For 11 crystals that contain tantalum, the volume per atom and density were calculated with r2SCAN, using VASP 6.6.1, and are collected in the following table. Unlike the other columns, the mean atomic mass follows from the formula and not from the calculations.

| crystal | structure | mean atomic mass (u) | volume per atom (Å³) | density (g/cm³) |
|---|---|---|---|---|
| HfTaNb2C4 | Cmmm | 74.2 | 11.480 | 10.727 |
| Y2TaNbO8 | C2 | 48.3 | 12.297 | 6.523 |
| ScTaO4 | I-4m2 | 48.3 | 13.246 | 6.057 |
| Ta4NbW3C4 | Pm | 118.0 | 13.316 | 14.717 |
| TaVMoO8 | Cm | 41.4 | 13.356 | 5.152 |
| ScTaO4 | C2/m | 48.3 | 13.764 | 5.829 |
| TiTaWC | P-6m2 | 106.2 | 14.148 | 12.461 |
| Ta3CS2 | Amm2 | 103.2 | 15.596 | 10.984 |
| TiTa | CsCl type | 114.4 | 17.412 | 10.911 |
| ScTaS2 | P-6m2 | 72.5 | 20.017 | 6.015 |
| Ta3GeSn2 | P3m1 | 142.1 | 22.825 | 10.341 |

A tendency can be seen for the density to be higher where the mean atomic mass is higher. An exception is seen with Ta3GeSn2 and TiTaWC: Ta3GeSn2 has the higher mean atomic mass (142.1 u against 106.2 u), yet its density (10.341 g/cm³) is lower than that of TiTaWC (12.461 g/cm³). Although the atoms of Ta3GeSn2 are heavier, it is the less dense of the two because they take up more room, with a volume per atom of 22.825 Å³ against 14.148 Å³ for TiTaWC. Density is the mean atomic mass divided by the volume per atom, so the larger volume outweighs the extra mass. The 4 crystals that contain oxygen have a mean density of 5.890 g/cm³, and the others one of 10.879 g/cm³.